The table below lists surface energy and density of states near the Fermi level for 20 films with (010) faces that contain nitrogen, calculated with PBE in VASP.

<table>
<tr><th>crystal</th><th>crystal structure</th><th>film</th><th>surface energy (J/m²)</th><th>DOS within 0.2 eV of the Fermi level (states/eV per atom)</th></tr>
<tr><td>ZrTi2N3(010)</td><td>Immm</td><td>8.8 Å</td><td>1.265</td><td>0.497</td></tr>
<tr><td>B2AsN(010)</td><td>C2/m</td><td>3.9 Å</td><td>1.126</td><td>0.197</td></tr>
<tr><td>Hf4CN(010)</td><td>Cmmm</td><td>15.2 Å</td><td>2.109</td><td>0.632</td></tr>
<tr><td>Ti2NbN3(010)</td><td>Immm</td><td>4.3 Å</td><td>1.244</td><td>0.593</td></tr>
<tr><td>HfTiN(010)</td><td>Cmmm</td><td>3.8 Å</td><td>2.460</td><td>1.027</td></tr>
<tr><td>ZrHf2CN2(010)</td><td>Imm2</td><td>6.9 Å</td><td>1.523</td><td>0.285</td></tr>
<tr><td>Zr2CN(010)</td><td>C2/m</td><td>8.2 Å</td><td>2.899</td><td>0.312</td></tr>
<tr><td>Nb5VN3(010)</td><td>Cm</td><td>4.6 Å</td><td>2.552</td><td>0.792</td></tr>
<tr><td>Ta2NbCN2(010)</td><td>Amm2</td><td>13.8 Å</td><td>3.115</td><td>0.400</td></tr>
<tr><td>Zr3TiN2(010)</td><td>Amm2</td><td>15.4 Å</td><td>2.133</td><td>0.779</td></tr>
<tr><td>AlWMo2N4(010)</td><td>Cm</td><td>4.6 Å</td><td>1.202</td><td>0.261</td></tr>
<tr><td>VW2N3(010)</td><td>Amm2</td><td>4.3 Å</td><td>2.318</td><td>0.680</td></tr>
<tr><td>Cs4NF(010)</td><td>C2/m</td><td>6.8 Å</td><td>−0.138</td><td>0.972</td></tr>
<tr><td>TiVWN3(010)</td><td>Amm2</td><td>4.3 Å</td><td>2.814</td><td>0.692</td></tr>
<tr><td>ScTiN2(010)</td><td>Pmmn</td><td>4.4 Å</td><td>1.259</td><td>0.449</td></tr>
<tr><td>Zr2HfCN2(010)</td><td>Immm</td><td>9.2 Å</td><td>1.449</td><td>0.243</td></tr>
<tr><td>Ta3CN2(010)</td><td>Amm2</td><td>18.5 Å</td><td>3.036</td><td>0.345</td></tr>
<tr><td>ZrHf4N5(010)</td><td>Immm</td><td>4.5 Å</td><td>1.469</td><td>0.454</td></tr>
<tr><td>HfNbN2(010)</td><td>C2/m</td><td>4.6 Å</td><td>2.365</td><td>0.726</td></tr>
<tr><td>ZrTi5N6(010)</td><td>C2/m</td><td>4.6 Å</td><td>2.818</td><td>0.494</td></tr>
</table>

Across these crystals, surface energy and density of states near the Fermi level vary without a clear connection. At the top of the density of states near the Fermi level range is HfTiN(010) with 1.027 states/eV per atom. At the bottom is B2AsN(010) with 0.197 states/eV per atom.